Transverse speed of sound, shear modulus, elastic constant C13 and lattice parameter a across crystals of space group P3m1 that contain bismuth

The rows hold 10 crystals of space group P3m1 that contain bismuth. Their transverse speed of sound, shear modulus, elastic constant C13 and lattice parameter a are calculated values, obtained with PET-OMAD-S in UPET 0.3.1.

```json
[
  {"crystal": "Ca2Mg4Bi3P", "transverse speed of sound (km/s)": 2.18, "shear modulus (GPa)": 24, "C13 (GPa)": 22.8, "a (Å)": 4.602},
  {"crystal": "Bi8Se3S", "transverse speed of sound (km/s)": 1.25, "shear modulus (GPa)": 14, "C13 (GPa)": 38.0, "a (Å)": 4.227},
  {"crystal": "CuAgPdBi", "transverse speed of sound (km/s)": 1.15, "shear modulus (GPa)": 14, "C13 (GPa)": 96.7, "a (Å)": 3.235},
  {"crystal": "AlGaBiAs", "transverse speed of sound (km/s)": 1.97, "shear modulus (GPa)": 23, "C13 (GPa)": 30.3, "a (Å)": 4.219},
  {"crystal": "AlInBi2", "transverse speed of sound (km/s)": 1.54, "shear modulus (GPa)": 16, "C13 (GPa)": 22.9, "a (Å)": 4.600},
  {"crystal": "Cu3Au3Sn5Bi", "transverse speed of sound (km/s)": 1.60, "shear modulus (GPa)": 27, "C13 (GPa)": 60.4, "a (Å)": 4.264},
  {"crystal": "AlGa5Bi6", "transverse speed of sound (km/s)": 1.58, "shear modulus (GPa)": 18, "C13 (GPa)": 20.7, "a (Å)": 4.458},
  {"crystal": "Al2GaBiAs2", "transverse speed of sound (km/s)": 2.24, "shear modulus (GPa)": 26, "C13 (GPa)": 31.2, "a (Å)": 4.143},
  {"crystal": "Al2InBiAs2", "transverse speed of sound (km/s)": 1.90, "shear modulus (GPa)": 20, "C13 (GPa)": 34.1, "a (Å)": 4.178},
  {"crystal": "BeGeBi2", "transverse speed of sound (km/s)": 1.68, "shear modulus (GPa)": 21, "C13 (GPa)": 24.1, "a (Å)": 4.266}
]
```

The lattice parameter a ranges from 3.235 Å for CuAgPdBi to 4.602 Å for Ca2Mg4Bi3P. Lattice parameter a and elastic constant C13 run in opposite directions, as a rule. A larger lattice parameter a mostly comes with a lower elastic constant C13. Cu3Au3Sn5Bi and Al2GaBiAs2 go against this. Cu3Au3Sn5Bi has the larger lattice parameter a (4.264 Å against 4.143 Å) but the higher elastic constant C13 (60.4 GPa against 31.2 GPa). Cu3Au3Sn5Bi and BeGeBi2 match in lattice parameter a (4.264 Å, 4.266 Å) but not in elastic constant C13 (60.4 GPa, 24.1 GPa).